**Data set: density, band gap and formation energy of crystals that contain hafnium**

Here we report the density, band gap and formation energy for 14 crystals that contain hafnium, all calculated with r2SCAN+D3(BJ)-ATM using the unnamed plane-wave code.

| crystal | structure | density (g/cm³) | band gap (eV) | formation energy (eV/atom) |
|---|---|---|---|---|
| Zr2HfTiO8 | I-4 | 6.78 | 3.9 | -3.661 |
| Lu2Hf2O7 | Fd-3m | 9.83 | 3.2 | -3.802 |
| HfZn2SnO6 | R3 | 7.63 | 3.1 | -2.278 |
| ZrHfO4 | P2/c | 6.54 | 4.7 | -3.749 |
| Hf3N4 | I-43d | 9.18 | 2.2 | -1.689 |
| ZrHfS4 | P2/m | 4.84 | 1.3 | -1.882 |
| Sr2HfGeO6 | Fm-3m | 7.08 | 5.4 | -3.130 |
| Hf3Mo3C2N4 | P-3m1 | 11.03 | 0.0 | -0.576 |
| HfS2 | P2_1/c | 6.73 | 1.2 | -1.807 |
| HfSiO4 | F-43m | 3.27 | 5.4 | -3.217 |
| HfTiGe2O8 | I-4 | 7.03 | 3.0 | -2.665 |
| Zr4HfO10 | Immm | 7.15 | 3.9 | -3.734 |
| BaCaHf2O6 | I-42m | 7.67 | 4.7 | -3.644 |
| SrHfO3 | Pnma | 7.69 | 4.8 | -3.696 |

In most cases, a crystal whose band gap is larger has a lower formation energy. Sr2HfGeO6 and Lu2Hf2O7 run against this tendency: Sr2HfGeO6 has the larger band gap (5.4 eV against 3.2 eV), yet its formation energy is higher (-3.130 eV/atom against -3.802 eV/atom). The band gap of HfSiO4 (5.4 eV) is larger than that of Zr4HfO10 (3.9 eV), and still the formation energy of HfSiO4, -3.217 eV/atom, is higher than the -3.734 eV/atom of Zr4HfO10. This pair also runs against the tendency. At -0.576 eV/atom, the formation energy of Hf3Mo3C2N4 is the highest in the table. Lu2Hf2O7 sits at the other end with -3.802 eV/atom. The 10 crystals that contain oxygen have a mean formation energy of -3.358 eV/atom. The others average -1.488 eV/atom.